Comparing crystals of space group I4_1/a by elastic constant C13 and lattice parameter a

None of the numbers below were measured. The elastic constant C13 and lattice parameter a of these 11 crystals of space group I4_1/a were calculated with PET-OMAD-S in UPET.

| crystal | C13 (GPa) | a (Å) |
|---|---|---|
| SrWSe4 | 25.7 | 6.487 |
| WPbSe4 | 29.5 | 6.418 |
| WPbS4 | 32.7 | 6.181 |
| MoPbO4 | 50.3 | 5.430 |
| VAlO4 | 70.6 | 4.466 |
| LaAsO4 | 74.5 | 5.268 |
| BiSbO4 | 78.3 | 5.333 |
| YAsO4 | 93.0 | 5.007 |
| SbAsO4 | 94.2 | 5.056 |
| VPO4 | 136.1 | 4.541 |
| HfGeO4 | 138.0 | 4.845 |

A larger lattice parameter a mostly comes with a lower elastic constant C13. Not every crystal fits. SbAsO4 has a lattice parameter a of 5.056 Å and VAlO4 one of 4.466 Å, so the lattice parameter a of SbAsO4 is larger. Yet the elastic constant C13 of SbAsO4 is higher: 94.2 GPa against 70.6 GPa. Averaged over the 8 crystals that contain oxygen, the elastic constant C13 is 91.9 GPa. Averaged over all the others, it is 29.3 GPa.